Given below are layer spacing and mean nearest-neighbour distance of 13 sheets that contain bismuth, as calculated with PET-OMAD-S+D3(BJ) using UPET.

```
crystal                         form  layer spacing (Å)  mean nearest-neighbour distance (Å)
Bi2Se3                      2 layers               9.31                                 2.86
Bi2Te3                      2 layers               9.94                                 3.06
Bi2Te2Se     turned 180°, Te over Te              10.77                                 3.01
BiAsTe2Se                   3 layers               9.48                                 2.88
CaBiS2F                     2 layers              13.46                                 2.48
Bi2TeSe2                    2 layers               9.42                                 2.91
Bi4SeS5                     3 layers               9.00                                 2.75
BiSbTe3      turned 180°, Te over Sb              10.06                                 3.01
BiSbTe2S                    2 layers               9.49                                 2.92
BiSbSe3                     2 layers               9.28                                 2.83
ZnBi2Se4                    2 layers              12.27                                 2.74
Bi2S3                       2 layers               8.95                                 2.75
BiSb3Te4Se2                 2 layers               9.64                                 2.95
```

Knowing the mean nearest-neighbour distance of a crystal here says little about its layer spacing. The mean nearest-neighbour distance of Bi4SeS5 (2.75 Å) is close to that of ZnBi2Se4 (2.74 Å). Their layer spacing, however, is 9.00 Å and 12.27 Å respectively.